**Results for crystals of three elements: calculated density, band gap and mean nearest-neighbour distance**

The table below lists the density, band gap and mean nearest-neighbour distance of 9 crystals of three elements, calculated with r2SCAN+D3(BJ) in VASP.

| crystal | structure | density (g/cm³) | band gap (eV) | mean nearest-neighbour distance (Å) |
|---|---|---|---|---|
| Hg4Se3S | Cc | 8.364 | 1.4 | 2.4672 |
| Ga5InSe6 | Cm | 5.122 | 1.3 | 2.4624 |
| SnPbP2 | R3m | 5.218 | 0.8 | 2.5545 |
| MoTeSe | P-6m2 | 7.345 | 0.5 | 2.6252 |
| TaNbS4 | Pm | 5.732 | 0.0 | 2.4580 |
| Mg2ZnAs2 | I4/mmm | 3.872 | 0.0 | 2.4445 |
| Hf2TiTe6 | P-3m1 | 7.355 | 0.0 | 2.8401 |
| BaAgBi | P6_3/mmc | 7.707 | 0.0 | 3.1319 |
| TaNb3S8 | Imm2 | 5.176 | 0.0 | 2.4633 |

A positive relation between density and mean nearest-neighbour distance is apparent. Crystals whose density is higher generally have a larger mean nearest-neighbour distance, though not in every case. An exception is Hg4Se3S. Its density (8.364 g/cm³) is higher than that of MoTeSe (7.345 g/cm³), yet its mean nearest-neighbour distance, 2.4672 Å, is smaller than the 2.6252 Å of MoTeSe. BaAgBi shows the largest mean nearest-neighbour distance in the set, 3.1319 Å, while the smallest mean nearest-neighbour distance, 2.4445 Å, is found for Mg2ZnAs2.